Here are 9 crystals of space group P-62m that contain carbon. The columns show formation energy and lattice parameter a. These are calculated values. The method is PBEsol, and the program is Quantum ESPRESSO. Calculations like these leave one question open. Can each crystal actually be made? They do not say, and some crystals here are only predicted.

```
crystal,formation energy (eV/atom),a (Å)
Ti2Ta4C3N3,-0.83,5.129
Ta4V2C3N3,-0.78,5.035
TaC,-0.15,5.243
Ga2InAu3C3,0.62,6.263
Ga2InHg3C3,0.73,6.121
Ta3Nb2WC6,-0.22,5.196
Ta4Nb2C3N3,-0.84,5.155
Ta3NbW2C6,-0.23,5.155
Ni6BC2,0.10,5.227
```

- The top value of the formation energy belongs to Ga2InHg3C3: 0.73 eV/atom. The bottom value belongs to Ta4Nb2C3N3: -0.84 eV/atom.
- Compare the lattice parameter a with the formation energy. Crystals with a larger lattice parameter a mostly have a higher formation energy too. This is a tendency, not a rule.
- Not every pair fits. Ta4Nb2C3N3 has the larger lattice parameter a, 5.155 Å compared with 5.035 Å for Ta4V2C3N3. Its formation energy, -0.84 eV/atom, is lower than the -0.78 eV/atom of Ta4V2C3N3.
- Split the table into two groups. The 6 crystals that contain tantalum have a mean formation energy of -0.51 eV/atom. The rest average 0.48 eV/atom.